**Computed ionisation energy and band gap for films that contain antimony**

Each row of the table is one of 6 films that contain antimony. The columns give the ionisation energy and band gap. These are results of PBE calculations in PySCF. These calculations start from structures relaxed with LDA.

```
crystal	crystal structure	film	ionisation energy (eV)	band gap (eV)
InSb(11-20)	wurtzite	4.5 Å	4.9	1.34
In5Sb3P2(110)	–	11 Å, P at the surface	4.7	0.39
AlIn2Sb3(11-20)	P3m1	9.0 Å	4.6	0.74
In5Sb3As2(110)	–	11 Å, As at the surface	4.5	0.54
In5Bi2Sb3(110)	–	11 Å, Bi at the surface	4.1	0.52
Ga3SbAs2(10-10)	–	10 Å, Sb at the surface	4.0	0.24
```

As a rule, a larger band gap goes with a higher ionisation energy in this table. An exception is In5Sb3As2(110). Its band gap of 0.54 eV is larger than the 0.39 eV of In5Sb3P2(110). Its ionisation energy of 4.5 eV is lower than the 4.7 eV of In5Sb3P2(110). InSb(11-20) has the highest ionisation energy, with 4.9 eV. Ga3SbAs2(10-10) has the lowest, with 4.0 eV.